### Crystals of space group Fd-3m: band gap and mean nearest-neighbour distance

Listed here are 8 crystals of space group Fd-3m with their band gap and mean nearest-neighbour distance, calculated at the LDA level using GPAW 26.7.0.

```
crystal   band gap (eV)  mean nearest-neighbour distance (Å)
CsAlO2            4.526                                2.144
CO2               3.948                                1.357
AlTlO2            2.148                                2.113
CsAlS2            1.843                                2.664
SnS2              0.921                                2.552
Ru2Bi2O7          0.000                                2.021
AgRuO3            0.000                                2.002
AlAg              0.000                                2.761
```

Sorting the crystals by band gap does not bring their mean nearest-neighbour distances into any recognizable pattern. The mean nearest-neighbour distance ranges from 1.357 Å for CO2 to 2.761 Å for AlAg.